Listed below are the calculated maximum shift of a host atom and outward shift of the neighbours of 10 point defects in crystals that contain tungsten. All values come from SevenNet-0 calculations carried out in SevenNet.

| crystal | crystal structure | defect | max. shift of a host atom (Å) | mean outward shift of neighbours (Å) |
|---|---|---|---|---|
| NbW3Mo3 | R3m | Mo vacancy (next to 3 Mo, 3 Nb and 2 W), cell of 27 atoms | 0.160 | -0.1 |
| WB | I4_1/amd | B vacancy, cell of 31 atoms | 0.068 | 0.0 |
| CaWO4 | I4_1/a | Ca vacancy, cell of 23 atoms | 0.621 | 0.2 |
| TiIr2WO8 | Immm | Ir vacancy, cell of 23 atoms | 0.299 | 0.2 |
| WO3 | P-1 | O vacancy (site 1 of 12), cell of 31 atoms | 0.297 | 0.1 |
| Al2WMo5 | P-4m2 | Mo vacancy (site 1 of 2), cell of 31 atoms | 0.052 | 0.0 |
| W2MoSi5Ge | Cm | Si-on-W antisite (next to 1 Ge and 9 Si), cell of 27 atoms | 0.060 | 0.0 |
| WMoB4 | R3m | B vacancy (site 3 of 4), cell of 23 atoms | 0.032 | 0.0 |
| HfTi2WO8 | Cmm2 | Hf-on-Ti antisite (site 1 of 2), cell of 24 atoms | 0.111 | 0.1 |
| W2MoN3 | P-6m2 | N vacancy (next to 6 W), cell of 23 atoms | 0.078 | 0.0 |

The maximum shift of a host atom broadly follows the outward shift of the neighbours: where the outward shift of the neighbours is larger, the maximum shift of a host atom is mostly larger too. One exception concerns the B vacancy in WB and the Mo vacancy in NbW3Mo3. The outward shift of the neighbours is larger for the B vacancy in WB (0.0 Å) than for the Mo vacancy in NbW3Mo3 (-0.1 Å), while the maximum shift of a host atom of the B vacancy in WB, at 0.068 Å, is smaller than that of the Mo vacancy in NbW3Mo3, at 0.160 Å. For the 4 crystals that contain oxygen, the maximum shift of a host atom averages 0.332 Å. The other crystals average 0.075 Å.